Point defects in crystals that contain carbon and their distance to the site's neighbours and change in volume per atom

We calculate the distance to the site's neighbours and change in volume per atom of 21 point defects in crystals that contain carbon with PET-MAD-S 1.6 in UPET 0.3.1, and the following table reports the results.

| crystal | crystal structure | defect | mean distance to neighbours (Å) | change in volume (%) |
|---|---|---|---|---|
| Si4GeSn2C5 | Pm | Al-doped, cell of 24 atoms | 2.127 | -2.94 |
| HfC | rock salt | 12.5% Nb | 2.283 | -1.61 |
| TaC | rock salt | 12.5% Al | 2.180 | -1.59 |
| Ti5Al2C3 | R-3m | Si-doped, cell of 40 atoms | 2.948 | -0.87 |
| Ti3C2F | P-4m2 | 12.5% N | 2.176 | -0.86 |
| WSi4C5 | R3m | P-doped, cell of 40 atoms | 1.826 | -0.58 |
| Ge7C | P3m1 | 14.3% Ga | 2.434 | -0.58 |
| HfTa2AlC2 | P-6m2 | Ga-doped, cell of 36 atoms | 3.006 | -0.12 |
| AlGaCO | P3m1 | Zn-doped, cell of 36 atoms | 2.208 | -0.11 |
| GaMo2C | P6_3/mmc | 12.5% B, −0.75% biaxial strain in the (0001) plane | 2.127 | -0.05 |
| Si6GeC | Pm | As-doped, cell of 32 atoms | 2.076 | -0.02 |
| In2TeC | R3m | Bi-doped, cell of 28 atoms | 2.887 | 0.10 |
| HfTi2CN2 | Imm2 | Nb-doped, cell of 30 atoms | 2.229 | 0.69 |
| Hf2TiCN2 | P3m1 | F-doped, cell of 24 atoms | 2.370 | 0.79 |
| Mo3P2C | R32 | 8.33% Ta | 2.410 | 0.79 |
| NbSi5Ge3C3 | P3m1 | 16.7% N | 1.999 | 0.88 |
| TaSiC2 | P3m1 | 11.1% Al | 2.038 | 0.89 |
| Ta3Nb2C5 | R-3m | 16.7% Hf | 2.287 | 1.07 |
| HfTiC2 | R-3m | Zr-doped, cell of 28 atoms | 2.287 | 1.98 |
| TiC | rock salt | P-doped, cell of 32 atoms | 2.316 | 2.70 |
| Hf6CN5 | P2/m | 16.7% Sb | 2.404 | 4.16 |

Ga-doped HfTa2AlC2 shows the largest distance to the site's neighbours in the table (3.006 Å), while P-doped WSi4C5 shows the smallest (1.826 Å). Across the table, the change in volume per atom and the distance to the site's neighbours vary without a recognizable pattern. Si-doped Ti5Al2C3 and Ti3C2F with 12.5% N have nearly the same change in volume per atom, -0.87 % and -0.86 %, yet their distance to the site's neighbours differs clearly: 2.948 Å against 2.176 Å.